## Crystals of space group P-43m and their minimum direct gaps

The minimum direct gaps were calculated for 8 crystals of space group P-43m. The method is LDA. The program is FLEUR. Before these calculations, the structures were relaxed with r2SCAN. The mean atomic mass comes from the formula, not from the calculations.

```
crystal,mean atomic mass (u),minimum direct gap (eV)
Zn3BeTe4,89.44,1.53
Al4As3P,45.46,1.25
GaAl3As4,56.29,1.13
AlB3P4,22.91,0.97
Cu4I3Cl,83.79,0.75
Al3GaSb4,79.71,0.57
Cd4Se3S,89.83,0.38
Si7Ge,33.65,0.30
```

The largest value of the minimum direct gap is 1.53 eV, for Zn3BeTe4. The smallest is 0.30 eV, for Si7Ge. In this table, the mean atomic mass does not follow the minimum direct gap in any clear way.